Calculations with WC, performed in GPAW, provide the band gaps of the 9 crystals of space group R-3c gathered in the following table. Structural relaxation had been carried out beforehand with PBEsol, and these structures were used without change. The mean atomic mass simply reflects the formula of each crystal and is not a calculated result.

| crystal | mean atomic mass (u) | band gap (eV) |
|---|---|---|
| ScBO3 | 20.8 | 4.2 |
| LaFeO3 | 48.6 | 0.0 |
| ZnCO3 | 25.1 | 3.6 |
| LuWAs3 | 116.7 | 0.0 |
| YGaO3 | 41.3 | 4.0 |
| LiNO3 | 13.8 | 3.1 |
| Ca4PdSe6 | 67.3 | 0.2 |
| LiBiO3 | 52.8 | 0.7 |
| In2O3 | 55.5 | 1.1 |

In most cases, a crystal with a higher mean atomic mass than another has a smaller band gap. Among the departures from this tendency is YGaO3. Its mean atomic mass of 41.3 u exceeds the 13.8 u of LiNO3, whereas its band gap (4.0 eV) is larger than the 3.1 eV found for LiNO3.